The maximum shift of a host atom, defect formation energy and outward shift of the neighbours given here for 11 phosphorus vacancies in crystals that contain phosphorus were calculated, with PBE as the method and VASP as the code.

| crystal | crystal structure | defect | max. shift of a host atom (Å) | defect formation energy (eV) | mean outward shift of neighbours (Å) |
|---|---|---|---|---|---|
| RuP2 | Pnnm | P vacancy, cell of 23 atoms | 0.344 | 2.38 | 0.176 |
| LaRu2P2 | I4/mmm | P vacancy, cell of 24 atoms | 0.076 | 3.81 | 0.052 |
| Ta2Nb2AsP3 | Cm | P vacancy (site 3 of 3), cell of 23 atoms | 0.064 | 4.37 | 0.020 |
| Al2Ga3InP6 | Cm | P vacancy (site 6 of 6), cell of 23 atoms | 0.229 | 3.31 | -0.070 |
| AlGa3As2P2 | R3m | P vacancy (site 2 of 2), cell of 31 atoms | 0.286 | 3.01 | -0.075 |
| Na3Sc3Ag6As4P2 | P321 | P vacancy, cell of 35 atoms | 0.215 | 2.61 | -0.080 |
| Al3Ga3AsP5 | Cm | P vacancy (site 2 of 5), cell of 23 atoms | 0.435 | 3.13 | -0.129 |
| In3AsP2 | C222 | P vacancy (site 1 of 3), cell of 23 atoms | 0.475 | 2.24 | -0.132 |
| GaB3P4 | P-43m | P vacancy, cell of 31 atoms | 1.053 | 2.87 | -0.136 |
| Al4AsP3 | Amm2 | P vacancy (site 1 of 2), cell of 31 atoms | 0.628 | 4.05 | -0.137 |
| Ga4AsP3 | Amm2 | P vacancy (site 1 of 2), cell of 31 atoms | 0.787 | 3.06 | -0.146 |

The maximum shift of a host atom ranges from 0.064 Å for the P vacancy in Ta2Nb2AsP3 to 1.053 Å for the P vacancy in GaB3P4. In most cases, the crystal with the larger maximum shift of a host atom has the smaller outward shift of the neighbours. Against the tendency, the outward shift of the neighbours of the P vacancy in RuP2 is larger than that of the P vacancy in Na3Sc3Ag6As4P2 (0.176 Å against -0.080 Å), even though the P vacancy in RuP2 has the larger maximum shift of a host atom (0.344 Å against 0.215 Å).